# Crystals that contain caesium: calculated mean nearest-neighbour distance and density

This entry collects mean nearest-neighbour distance and density for 18 crystals that contain caesium. The values come from r2SCAN calculations carried out in the unnamed plane-wave code.

| crystal | mean nearest-neighbour distance (Å) | density (g/cm³) |
|---|---|---|
| CsInMoS4 (F-43m) | 2.66 | 2.05 |
| CsKICl (P4/mmm) | 3.47 | 2.93 |
| CsRbCuBr4 (I-4m2) | 2.75 | 3.64 |
| CsNiCl3 (P6_3/mmc) | 2.65 | 3.68 |
| CsKPdBr4 (Pmmm) | 2.78 | 3.68 |
| Cs3Rb2Ca2As3 (Imm2) | 3.44 | 3.81 |
| CsRbPtCl6 (F-43m) | 2.62 | 3.95 |
| Cs3CeF6 (Fm-3m) | 2.60 | 4.12 |
| CsLiWO4 (F-43m) | 2.04 | 4.28 |
| Cs2Pb2IBr2Cl3 (Pmm2) | 3.11 | 4.38 |
| Cs3La2LuS6 (C2/m) | 2.96 | 4.63 |
| CsScW2O8 (P-3m1) | 1.92 | 4.65 |
| Cs2NaMoF6 (Fm-3m) | 2.31 | 4.80 |
| Cs2InCuI6 (Fm-3m) | 3.13 | 5.03 |
| Cs2InAuBr6 (Fm-3m) | 2.97 | 5.20 |
| Cs2AuBiI6 (P4/mmm) | 3.22 | 5.27 |
| CsTe2O6 (Fd-3m) | 2.11 | 5.64 |
| CsKTl2O2 (P-1) | 2.49 | 6.38 |

Knowing the mean nearest-neighbour distance of a crystal in this set gives little indication of its density.